### Computed volume per atom and density for crystals of two elements

Calculations with PBE in VASP supply the volume per atom and density of 15 crystals of two elements, which the following table sets side by side. The mean atomic mass is simple arithmetic on the formula, not an output of the calculations.

<table>
<tr><th>crystal</th><th>mean atomic mass (u)</th><th>volume per atom (Å³)</th><th>density (g/cm³)</th></tr>
<tr><td>Na2B5 (P4/mmm)</td><td>14.29</td><td>22.75</td><td>1.04</td></tr>
<tr><td>KC (C2/m)</td><td>25.55</td><td>26.84</td><td>1.58</td></tr>
<tr><td>LiCl (I-4c2)</td><td>21.20</td><td>21.94</td><td>1.60</td></tr>
<tr><td>Be3S5 (P1)</td><td>23.42</td><td>16.71</td><td>2.33</td></tr>
<tr><td>Ca3As (P6_3/mmc)</td><td>48.79</td><td>28.92</td><td>2.80</td></tr>
<tr><td>Si4Ge (P6/mmm)</td><td>36.99</td><td>17.36</td><td>3.54</td></tr>
<tr><td>ZnS2 (I4/mmm)</td><td>43.17</td><td>18.29</td><td>3.92</td></tr>
<tr><td>GaC2 (P4/nmm)</td><td>31.25</td><td>11.03</td><td>4.70</td></tr>
<tr><td>NbSi2 (P6_422)</td><td>49.69</td><td>14.72</td><td>5.61</td></tr>
<tr><td>Nb3C2 (P6/mmm)</td><td>60.55</td><td>17.65</td><td>5.70</td></tr>
<tr><td>Nb3C5 (P4/mmm)</td><td>42.35</td><td>11.38</td><td>6.18</td></tr>
<tr><td>SnSe2 (Fmmm)</td><td>92.22</td><td>24.25</td><td>6.32</td></tr>
<tr><td>TiSn5 (R-3m)</td><td>106.90</td><td>26.15</td><td>6.79</td></tr>
<tr><td>HgTe (Cmcm)</td><td>164.09</td><td>30.33</td><td>8.98</td></tr>
<tr><td>HfF2 (P4/nmm)</td><td>72.16</td><td>11.56</td><td>10.37</td></tr>
</table>

No crystal here has a volume per atom above that of HgTe, 30.33 Å³, and none falls below that of GaC2, 11.03 Å³. This set of crystals reveals no clear connection between the mean atomic mass and the volume per atom.